# Crystals of space group R3m and their minimum direct gap and density

The table holds 10 crystals of space group R3m. It lists their minimum direct gap and density. SIESTA 5.4.2 was used to compute these with vdW-DF-cx. Unlike the other values, the mean atomic mass is not computed. It comes from the formula alone.

| crystal | minimum direct gap (eV) | density (g/cm³) | mean atomic mass (u) |
|---|---|---|---|
| BN | 4.58 | 2.41 | 12.41 |
| NaScH2F2 | 3.36 | 2.51 | 17.99 |
| SiC | 3.21 | 3.15 | 20.05 |
| PbIBr | 2.42 | 5.97 | 138.00 |
| SrCaNF | 1.93 | 3.93 | 40.18 |
| MgZnTe2 | 1.40 | 4.49 | 86.22 |
| MgCdSe2 | 1.28 | 4.38 | 73.66 |
| GaAlP2 | 1.05 | 3.11 | 39.66 |
| GeTe | 0.69 | 5.99 | 100.11 |
| InTe | 0.21 | 5.62 | 121.21 |

The highest density belongs to GeTe, with 5.99 g/cm³. The lowest belongs to BN, with 2.41 g/cm³. Crystals with a higher mean atomic mass mostly have a higher density as well. This is a tendency, not a strict rule.

Compare PbIBr with GeTe. The mean atomic mass is higher for PbIBr, at 138.00 u against 100.11 u. The density of PbIBr, 5.97 g/cm³, is nevertheless lower than that of GeTe, 5.99 g/cm³. We use density = 1.6605 × (mean atomic mass in u) / (volume per atom in Å³). The result is in g/cm³. 3 crystals contain tellurium. Their mean density is 5.37 g/cm³. The mean for the others is 3.64 g/cm³.